Calculations with rigid-ion Morse in LAMMPS gave the volume per atom, maximum zone-centre phonon frequency without LO shift and Debye temperature of 15 crystals that contain tin. The table below shows the results.

| crystal | structure | volume per atom (Å³) | max. phonon at Γ, no LO shift (cm⁻¹) | elastic Debye temperature (K) |
|---|---|---|---|---|
| Ba3Ti2SnO9 | Cmmm | 13.220 | 696 | 521.0 |
| MnZnSn2O6 | R3 | 11.674 | 744 | 452.9 |
| Ba2SrSn3O9 | Cmmm | 13.847 | 758 | 502.2 |
| SnO2 | I4_1/amd | 13.226 | 773 | 459.9 |
| Sr3Ti2SnO9 | P4/mmm | 12.549 | 785 | 595.7 |
| Ba3SrSn2O8 | Amm2 | 16.049 | 818 | 367.7 |
| SnO2 | Pbcn | 11.849 | 824 | 575.9 |
| SiSn3O8 | C2 | 12.356 | 844 | 474.5 |
| SrCaSn2O6 | Imm2 | 12.934 | 850 | 535.0 |
| Ti2Sn3O10 | Cmmm | 11.346 | 873 | 668.4 |
| Mg4ZrSnO8 | F-43m | 11.938 | 921 | 407.4 |
| SiGeSn2O8 | Cmm2 | 10.352 | 943 | 711.3 |
| SnSiO4 | Pnc2 | 10.524 | 957 | 661.2 |
| SiGe2SnO8 | C2/m | 9.728 | 961 | 755.9 |
| SiGe2SnO8 | Cmmm | 9.743 | 969 | 775.1 |

- SiGe2SnO8 (Cmmm) has the highest Debye temperature in the table (775.1 K). The lowest belongs to Ba3SrSn2O8 (367.7 K).
- Most crystals with a higher Debye temperature show a smaller volume per atom.
- SrCaSn2O6 goes against this tendency when set beside MnZnSn2O6. Its Debye temperature is higher (535.0 K against 452.9 K). Its volume per atom is larger (12.934 Å³ against 11.674 Å³).
- The mean Debye temperature is 747.4 K for the 3 crystals that contain germanium. It is 518.5 K for the rest.